We calculated the ionisation energy, electron affinity and minimum direct gap of 10 films that contain scandium with HSE06, using the unnamed plane-wave code, and collect the values below. Structures used here come from earlier relaxations with PBEsol.

| crystal | crystal structure | film | ionisation energy (eV) | electron affinity (eV) | minimum direct gap (eV) |
|---|---|---|---|---|---|
| Sc2O3(0001) | P-3m1 | 22.2 Å | 7.9 | 2.53 | 5.7 |
| Ba3Sc2O6(101) | I4/mmm | 12.1 Å | 5.0 | 1.08 | 4.0 |
| ScAl2InN4(11-20) | P3m1 | 8.3 Å | 5.3 | 2.86 | 2.5 |
| YSc2InN4(100) | I-4m2 | 11.6 Å | 4.2 | 2.22 | 2.0 |
| ScIn2Cu3O6(010) | C2/m | 4.9 Å | 5.0 | 3.27 | 1.8 |
| Y2ScGaN4(11-20) | R3m | 4.9 Å | 3.7 | 2.10 | 1.7 |
| Sc2GaInN4(010) | P2_1/m | 7.9 Å | 4.5 | 2.83 | 1.6 |
| Sc3GaIn2N6(010) | C2/m | 9.6 Å | 4.6 | 2.93 | 1.6 |
| ScGe2SbTe5(010) | Cm | 11.9 Å | 4.9 | 3.77 | 1.2 |
| Sc2InN3(10-10) | P-3m1 | 14.0 Å | 4.0 | 3.18 | 0.9 |

As the minimum direct gap grows, the ionisation energy tends to grow with it, though not in every case. YSc2InN4(100) and ScGe2SbTe5(010) go against this tendency. YSc2InN4(100) has the larger minimum direct gap (2.0 eV against 1.2 eV), yet its ionisation energy, 4.2 eV, is lower than that of ScGe2SbTe5(010), 4.9 eV.